The table below lists the Young's modulus, Debye temperature, elastic constant C13 and maximum zone-centre phonon frequency without LO shift of 11 crystals that contain aluminium, calculated with r2SCAN in the unnamed code.

| crystal | Young's modulus (GPa) | elastic Debye temperature (K) | C13 (GPa) | max. phonon at Γ, no LO shift (cm⁻¹) |
|---|---|---|---|---|
| ScAl3O6 (R3) | 322.7 | 892.0 | 116.5 | 732 |
| LiAlO2 (P4_12_12) | 138.9 | 691.8 | 72.2 | 847 |
| AlInO3 (R3c) | 273.2 | 638.7 | 93.6 | 698 |
| YAlO3 (R32) | 213.0 | 610.1 | 124.2 | 716 |
| LuSc2AlO6 (R3) | 234.1 | 588.8 | 121.1 | 662 |
| Nb4Al2CN (P-3m1) | 295.7 | 578.0 | 130.3 | 652 |
| Al5Co4Pt (P4/mmm) | 303.0 | 567.6 | 146.3 | 423 |
| Lu2AlGaO6 (R3) | 227.8 | 490.0 | 85.7 | 717 |
| Al3Ga3SbAs5 (P3m1) | 108.5 | 354.8 | 32.8 | 380 |
| Al3Cd (P-6m2) | 73.9 | 315.7 | 60.8 | 321 |
| InAlSb2 (P3m1) | 67.6 | 241.0 | 23.7 | 307 |

At the top of the Debye temperature range sits ScAl3O6 with 892.0 K. At the bottom is InAlSb2 with 241.0 K. Where Debye temperature is higher, maximum zone-centre phonon frequency without LO shift is usually higher too.

Against the tendency, LuSc2AlO6 shows a higher Debye temperature than Lu2AlGaO6 (588.8 K vs. 490.0 K), while its maximum zone-centre phonon frequency without LO shift is lower (662 cm⁻¹ vs. 717 cm⁻¹). Nb4Al2CN and Al5Co4Pt have nearly the same Debye temperature (578.0 K and 567.6 K) but clearly different maximum zone-centre phonon frequencies without LO shift (652 cm⁻¹ and 423 cm⁻¹). For the 6 entries that contain oxygen, the mean Debye temperature comes to 651.9 K. For the rest it is 411.4 K.